Calculations with MACE-MPA-0 in MACE give the distance to the site's neighbours and substitution energy shown here. The set holds 14 silver-doped crystals.

```
crystal    crystal structure                      defect  mean distance to neighbours (Å)  substitution energy (eV)
CuSn               NiAs type  Ag-doped, cell of 32 atoms                             2.79                      0.26
FePdSi4                 R-3m  Ag-doped, cell of 24 atoms                             2.61                      2.19
Au                       hcp  Ag-doped, cell of 36 atoms                             2.94                     -0.17
TiPt                    Pmma  Ag-doped, cell of 32 atoms                             2.84                      2.10
NiB                     Cmcm  Ag-doped, cell of 24 atoms                             2.29                      3.19
TiPtSi2                   Pm  Ag-doped, cell of 32 atoms                             2.74                      1.74
Al2Cu           antifluorite  Ag-doped, cell of 24 atoms                             2.63                      0.61
MgS                   P6_3mc  Ag-doped, cell of 32 atoms                             2.56                      3.24
Al3NiPtRh               Amm2  Ag-doped, cell of 24 atoms                             2.70                      1.31
InPd               CsCl type  Ag-doped, cell of 32 atoms                             2.91                      0.25
LiAl2Pd              Heusler  Ag-doped, cell of 32 atoms                             2.70                      1.05
WSi2                  I4/mmm  Ag-doped, cell of 27 atoms                             2.67                      2.78
Ba2CuHgO4             P4/mmm  Ag-doped, cell of 32 atoms                             2.12                      1.28
PdSe2                   Pa-3  Ag-doped, cell of 24 atoms                             2.76                      0.55
```

Look at distance to the site's neighbours and substitution energy side by side. A larger distance to the site's neighbours usually comes with a lower substitution energy. Not every crystal fits. Ag-doped TiPt has a larger distance to the site's neighbours than Ag-doped Al2Cu (2.84 Å against 2.63 Å), but a higher substitution energy (2.10 eV against 0.61 eV).

Each defect is neutral. The energies count atoms as exchanged with the pure elements.